## Computed band gap and electronic permittivity for crystals of two elements

Here we report calculated band gap and electronic permittivity for 6 crystals of two elements. All values come from PBE calculations run in Quantum ESPRESSO. The crystal structures had been relaxed with PBE+D3(BJ) before these calculations.

| crystal | structure | band gap (eV) | electronic relative permittivity |
|---|---|---|---|
| MoS2 | P6_3/mmc | 0.8 | 12.76 |
| WS2 | P6_3/mmc | 0.9 | 11.64 |
| SiS2 | CdI2 type | 1.3 | 7.10 |
| SiS2 | Ibam | 2.6 | 4.29 |
| MgCl2 | CdI2 type | 5.6 | 2.90 |
| MgCl2 | R-3m | 5.6 | 2.89 |

The electronic permittivity and the band gap largely run against each other here: a higher electronic permittivity usually comes with a smaller band gap.